Calculated density of states at the Fermi level and volume per atom for crystals of space group P6/mmm

Listed here are 7 crystals of space group P6/mmm with their density of states at the Fermi level and volume per atom. These are calculated values, obtained with r2SCAN in the unnamed plane-wave code, not measurements. The mean atomic mass is not a result of the calculations. It follows directly from the chemical formula.

| crystal | DOS at the Fermi level (states/eV per atom) | mean atomic mass (u) | volume per atom (Å³) |
|---|---|---|---|
| GdCu5 | 0.596 | 79.2 | 14.68 |
| LaCu5 | 0.645 | 76.1 | 15.55 |
| YCu5 | 0.509 | 67.8 | 14.54 |
| CaCu5 | 0.392 | 59.6 | 14.72 |
| TiB2 | 0.136 | 23.2 | 8.51 |
| AlB2 | 0.117 | 16.2 | 8.45 |
| MgB2 | 0.221 | 15.3 | 9.55 |

The density of states at the Fermi level and the volume per atom tend to go together here. Where the density of states at the Fermi level is higher, the volume per atom is mostly larger as well. GdCu5 and CaCu5 show an exception. The density of states at the Fermi level is higher for GdCu5 (0.596 states/eV per atom, against 0.392 states/eV per atom for CaCu5), yet the volume per atom of GdCu5 is smaller: 14.68 Å³ against 14.72 Å³. The density of states at the Fermi level ranges from 0.117 states/eV per atom for AlB2 to 0.645 states/eV per atom for LaCu5.